## Density of states near the Fermi level and net spin moment per atom of crystals of space group Pmmm

For 20 crystals of space group Pmmm the calculated density of states near the Fermi level and net spin moment per atom are given below. The calculations used PBEsol and were run in GPAW. The mean atomic mass needs no calculation, since it follows from the formula of each crystal.

| crystal | DOS within 0.2 eV of the Fermi level (states/eV per atom) | mean atomic mass (u) | net moment per atom (μB) |
|---|---|---|---|
| Cr2NClF2 | 0.406 | 31.9 | 0.7 |
| SrCaMn2O5 | 0.131 | 35.3 | 0.8 |
| Fe3NiO4 | 0.714 | 36.3 | 1.7 |
| Al3Co4Ge | 0.520 | 48.7 | 0.2 |
| Al4Co2NiAg | 0.431 | 49.0 | 0.1 |
| AlCo2Rh | 1.420 | 61.9 | 0.6 |
| Fe2Ni5Pd | 0.745 | 63.9 | 1.2 |
| Co3Pd | 1.017 | 70.8 | 1.4 |
| FeCoCuPd | 0.814 | 71.2 | 1.2 |
| Fe3Ni4Pt | 0.859 | 74.7 | 1.4 |
| FeCoPd2 | 0.981 | 81.9 | 1.4 |
| Co3Ni2IrRu2 | 1.209 | 86.1 | 0.7 |
| Zr2HfCr | 1.482 | 103.2 | 0.4 |
| Fe2PdPt | 0.639 | 103.3 | 1.6 |
| CoNiPtRu | 1.597 | 103.4 | 0.6 |
| FeCoAuPd | 0.846 | 104.5 | 1.3 |
| Ni2PdPt | 1.497 | 104.7 | 0.5 |
| Co4PdPt3 | 1.118 | 115.9 | 1.1 |
| TaCoNiIr | 0.636 | 122.7 | 0.2 |
| FeCoPt2 | 1.001 | 126.2 | 1.4 |

Net spin moment per atom and mean atomic mass do not appear to be connected in any clear way here. Taking the 8 crystals that contain iron separately, their mean net spin moment per atom comes to 1.4 μB, while the others average 0.6 μB. Fe3NiO4 has the largest net spin moment per atom here, at 1.7 μB, and Al4Co2NiAg the smallest, at 0.1 μB.